Table of distance to the site's neighbours and change in volume per atom: iron-doped crystals that contain oxygen

This entry records distance to the site's neighbours and change in volume per atom for 9 iron-doped crystals that contain oxygen. None of the values are measured: each comes from a PBEsol calculation in the unnamed plane-wave code.

| crystal | crystal structure | defect | mean distance to neighbours (Å) | change in volume (%) |
|---|---|---|---|---|
| HfSiO4 | P2_1 | Fe-doped, cell of 24 atoms | 1.7642 | 3.74 |
| Ba3Ti2TaO9 | Cmmm | Fe-doped, cell of 30 atoms | 2.0934 | 0.75 |
| Al2CuO4 | spinel | Fe-doped, cell of 28 atoms | 1.8997 | 0.53 |
| Mg4NiO5 | C2/m | Fe-doped, cell of 50 atoms | 2.1203 | 0.48 |
| ZnO | zinc blende | Fe-doped, cell of 32 atoms | 1.9398 | 0.37 |
| LiTaO3 | R3c | Fe-doped, cell of 40 atoms | 2.1399 | 0.29 |
| MgVO3 | Cmcm | Fe-doped, cell of 40 atoms | 1.7267 | 0.23 |
| Ba3ZrHf2O9 | P4/mmm | Fe-doped, cell of 30 atoms | 1.9817 | -2.78 |
| Ta2O5 | Cmmm | Fe-doped, cell of 28 atoms | 1.8625 | -3.07 |

In this table there is no clear relation between change in volume per atom and distance to the site's neighbours. For distance to the site's neighbours, the extremes are Fe-doped LiTaO3 at 2.1399 Å and Fe-doped MgVO3 at 1.7267 Å, the former being the largest and the latter the smallest in the set.